**Maximum atomic spin moment and work function of films that contain copper**

The maximum atomic spin moment and work function in this table were calculated for 9 films that contain copper with WC. The calculations were run in SIESTA 5.4.2. The calculations start from structures that had been relaxed beforehand with PBEsol.

```
crystal         crystal structure                     film  max. spin moment of an atom (μB)  work function (eV)
KMnCuS2(100)                I-4m2                    5.8 Å                               4.0                 3.6
CoCu4(100)                   C2/m                   11.0 Å                               1.6                 4.7
NiCu(110)                    C2/m                    9.5 Å                               0.5                 4.3
CoCu(11-20)               WC type                    7.4 Å                               1.8                 4.3
MnCu2Sn(001)                 Cmcm                    4.3 Å                               4.0                 4.3
CoNi2Cu(110)                 Pmm2                    8.0 Å                               1.8                 5.1
CrCuS2(11-20)                 R3m                    6.9 Å                               3.0                 4.8
Co3Cu2Si4(110)                  –  11 Å, Cu at the surface                               0.5                 4.4
AlCoCu(110)                  I4mm                    6.0 Å                               1.0                 4.7
```

In this table, the work function and the maximum atomic spin moment show no clear relation to each other. Among the 5 crystals that contain cobalt, the maximum atomic spin moment averages 1.3 μB, while the others average 2.9 μB.